# Crystals that contain arsenic: maximum atomic spin moments

We calculated the maximum atomic spin moments for 6 crystals that contain arsenic with r2SCAN in GPAW 26.7.0, and the results are listed below. A different method, PBEsol, was used earlier to relax the crystal structures. One column is different from the rest: the mean atomic mass follows from the formula and is not a calculated result.

| crystal | structure | mean atomic mass (u) | max. spin moment of an atom (μB) |
|---|---|---|---|
| Mn2SbAs | P-6m2 | 76.6 | 3.3 |
| FeAs | Pnma | 65.4 | 1.6 |
| VMnSbAs | P3m1 | 75.6 | 3.2 |
| MnRuAs | P-62m | 77.0 | 3.8 |
| Fe2AsBr | P-6m2 | 66.6 | 2.8 |
| Mn2AsP | Pmc2_1 | 53.9 | 2.0 |

The maximum atomic spin moment runs from 1.6 μB for FeAs up to 3.8 μB for MnRuAs. As a general tendency, the maximum atomic spin moment is larger where the mean atomic mass is higher. FeAs and Mn2AsP go against this. With 65.4 u, FeAs has the higher mean atomic mass (for Mn2AsP it is 53.9 u), but the maximum atomic spin moment of FeAs, 1.6 μB, is smaller than that of Mn2AsP, 2.0 μB.